Mean nearest-neighbour distance, density of states near the Fermi level and work function, computed for films that contain nitrogen

Calculations with r2SCAN in VASP gave the mean nearest-neighbour distance, density of states near the Fermi level and work function of 13 films that contain nitrogen shown in the table.

```
crystal	crystal structure	film	mean nearest-neighbour distance (Å)	DOS within 0.2 eV of the Fermi level (states/eV per atom)	work function (eV)
MgReN2(11-20)	P6_3/mmc	5.8 Å	2.0105	0.50	4.4
ZrMo2N3(010)	Cmc2_1	7.5 Å	2.1346	0.55	4.1
Ta2W2CN3(100)	Imm2	4.4 Å	2.0731	0.66	4.3
ZrTi2CN2(110)	I4/mmm	6.6 Å	2.0966	0.27	2.9
ZrTiN2(010)	C2/m	6.2 Å	2.0468	0.49	3.1
WMoN2(11-20)	P-6m2	7.1 Å	2.1119	0.53	4.5
Ti5VN6(100)	C2/m	6.3 Å	2.0436	0.42	2.8
Ca2N(11-20)	R-3m	3.6 Å	2.1999	0.35	2.0
HfN(10-10)	NiAs type	10.8 Å	2.2161	0.36	3.9
WMoN(100)	I-4m2	6.3 Å	2.0899	0.51	4.0
ThN(001)	rock salt	10.2 Å	2.4054	0.41	2.6
TaWN2(11-20)	P-6m2	5.8 Å	2.0906	0.51	4.6
NbN(11-20)	WC type	10.3 Å	2.1665	0.44	4.1
```

Crystals with a higher density of states near the Fermi level tend to have a larger work function. Ta2W2CN3(100) departs from the tendency relative to TaWN2(11-20): density of states near the Fermi level 0.66 states/eV per atom against 0.51 states/eV per atom, work function 4.3 eV against 4.6 eV. Its work function is thus smaller although its density of states near the Fermi level is higher. Crystals that contain tungsten (4 entries) have a mean work function of 4.3 eV, the others one of 3.3 eV. Work function ranges from 2.0 eV for Ca2N(11-20) to 4.6 eV for TaWN2(11-20).